This table gathers calculated band gaps for 10 crystals of space group P3m1. The calculations were done in VASP with HSE06. We took the crystal structures as relaxed beforehand with r2SCAN+D3(BJ). Note for the mean atomic mass: it comes from the formula alone, not from the calculations.

<table>
<tr><th>crystal</th><th>mean atomic mass (u)</th><th>band gap (eV)</th></tr>
<tr><td>HfSeS</td><td>97</td><td>1.4</td></tr>
<tr><td>PtSnS4</td><td>74</td><td>1.7</td></tr>
<tr><td>HfSnSe2S2</td><td>87</td><td>1.4</td></tr>
<tr><td>In4TeSeS2</td><td>91</td><td>1.0</td></tr>
<tr><td>ZrPtSe2S2</td><td>85</td><td>0.8</td></tr>
<tr><td>Al4TeSeS2</td><td>47</td><td>1.2</td></tr>
<tr><td>CuI</td><td>95</td><td>2.9</td></tr>
<tr><td>Ga4TeSeS2</td><td>69</td><td>1.3</td></tr>
<tr><td>Pt4Te5S3</td><td>126</td><td>0.0</td></tr>
<tr><td>HfTiS4</td><td>59</td><td>1.1</td></tr>
</table>

The largest band gap belongs to CuI (2.9 eV). The smallest band gap belongs to Pt4Te5S3 (0.0 eV). Sorting by band gap leaves the mean atomic mass without a clear pattern. The 4 crystals that contain tellurium have a mean band gap of 0.9 eV, the others one of 1.6 eV. Replacing one element by heavier members of its group, Al4TeSeS2 1.2 eV, Ga4TeSeS2 1.3 eV, In4TeSeS2 1.0 eV, does not shift the band gap the same way at every step.